Values of defect formation energy and density of states near the Fermi level are given for 11 point defects in crystals that contain aluminium. They were obtained from PBE calculations run in GPAW 26.7.0.

| crystal | crystal structure | defect | defect formation energy (eV) | DOS within 0.4 eV of the Fermi level (states/eV per atom) |
|---|---|---|---|---|
| NbAlCo2 | P4/mmm | Al-on-Nb antisite, cell of 32 atoms | −0.314 | 0.78 |
| Al2Cd | I4/mmm | Cd vacancy, cell of 26 atoms | 0.427 | 0.43 |
| Al5Ni2 | P6_3/mmc | Ni vacancy (9-fold site), cell of 27 atoms | 0.293 | 0.39 |
| Al2NiRu | P4/mmm | Ru-on-Ni antisite, cell of 32 atoms | 0.243 | 0.43 |
| Al3NiAg2 | P4/mmm | Al-on-Ni antisite, cell of 24 atoms | 2.731 | 0.36 |
| TiAl3Ni2 | P-3m1 | Ni vacancy, cell of 23 atoms | 1.447 | 0.76 |
| Ti4AlGeC2 | P-6m2 | Al-on-Ge antisite, −1.2% biaxial strain in the (0001) plane, cell of 32 atoms | 0.365 | 0.39 |
| AlInTe2 | R-3m | Al-on-Te antisite, cell of 28 atoms | 1.688 | 0.25 |
| AlCu | P-1 | Al vacancy (next to 3 Al and 8 Cu), cell of 29 atoms | 1.511 | 0.25 |
| Ti6Al16Ir7 | Fm-3m | Ti-on-Al antisite (13-fold site), cell of 29 atoms | −0.205 | 0.49 |
| LaY3Al8 | P-4m2 | La-on-Y antisite (next to 12 Al and 4 Y), cell of 24 atoms | 0.263 | 0.54 |

Crystals with a higher defect formation energy tend to have a lower density of states near the Fermi level. The trend does not hold for the Ni vacancy in TiAl3Ni2 relative to the Ru-on-Ni antisite in Al2NiRu: defect formation energy 1.447 eV against 0.243 eV, density of states near the Fermi level 0.76 states/eV per atom against 0.43 states/eV per atom. The crystal with the higher defect formation energy thus has the higher density of states near the Fermi level. No crystal in the table exceeds the Al-on-Ni antisite in Al3NiAg2 in defect formation energy (2.731 eV), and none falls below the Al-on-Nb antisite in NbAlCo2 (−0.314 eV). Energies are for neutral defects. Atoms removed or added are exchanged with the pure elements.